### Computed entropy at 298 K and elastic constant C44 in crystals that contain oxygen

For 17 crystals that contain oxygen I calculated the entropy at 298 K and elastic constant C44 with PBEsol, using VASP. The results are in the table.

```
crystal             entropy at 298 K (J/(K·mol of atoms))  C44 (GPa)
CaCrO4 (I4_1/amd)                                    20.3      32.41
CaMoO4 (I4_1/amd)                                    22.7      23.50
SrO (rock salt)                                      27.3      54.74
Mg3CdO4 (Pm-3m)                                      19.7      99.11
BPO4 (I-4)                                           10.7      61.17
LiNbO3 (R3c)                                         17.5      61.90
ScBO3 (R-3c)                                         13.9      78.06
SrWO4 (I4_1/a)                                       23.6      31.25
LiLuO2 (I4_1/amd)                                    22.7      71.81
SrBi2O6 (P-31m)                                      24.3      35.53
YOF (R-3m)                                           20.8      81.54
Al2O3 (R-3c)                                         10.3     142.95
BaCu2O2 (I4_1/amd)                                   32.6      16.69
CuRhO2 (R-3m)                                        19.8      26.52
InBO3 (R-3c)                                         15.7      67.86
BiAsO4 (I4_1/a)                                      22.1      45.27
ZrSiO4 (I4_1/a)                                      13.2      94.68
```

Of all the crystals in the table, Al2O3 came out with the highest elastic constant C44, 142.95 GPa, while BaCu2O2 came out with the lowest elastic constant C44, 16.69 GPa. The entropy at 298 K and the elastic constant C44 tended to move in opposite directions: where the entropy at 298 K was higher, the elastic constant C44 was mostly lower. SrO and CuRhO2 did not fit this. The entropy at 298 K of SrO was higher (27.3 J/(K·mol of atoms) against 19.8 J/(K·mol of atoms)), but its elastic constant C44 was higher, 54.74 GPa against 26.52 GPa. Mg3CdO4 and CuRhO2 had nearly the same entropy at 298 K (19.7 J/(K·mol of atoms) and 19.8 J/(K·mol of atoms)) but clearly different elastic constant C44: 99.11 GPa against 26.52 GPa.